The following data cover 7 crystals of the Cu3Au type. Their lattice parameter a and density were calculated with CHGNet 0.3.0, using the chgnet package. The mean atomic mass is not a calculated result but follows from the formula.

| crystal | a (Å) | density (g/cm³) | mean atomic mass (u) |
|---|---|---|---|
| LiAl3 | 4.03 | 2.236 | 22 |
| FeNi3 | 3.52 | 8.813 | 58 |
| FePd3 | 3.88 | 10.655 | 94 |
| Pd3Sn | 4.04 | 11.011 | 109 |
| FeIr3 | 3.80 | 19.139 | 158 |
| FePt3 | 3.89 | 18.048 | 160 |
| NiPt3 | 3.88 | 18.243 | 161 |

The values of lattice parameter a span the interval between FeNi3, with 3.52 Å, and Pd3Sn, with 4.04 Å. Judged from this table, density and lattice parameter a are not related in any obvious manner. Down the group the lattice parameter a increases without interruption (FeNi3 3.52 Å, FePd3 3.88 Å, FePt3 3.89 Å). Of the crystals listed, 4 contain iron. Their mean lattice parameter a is 3.77 Å, compared with 3.98 Å for the others.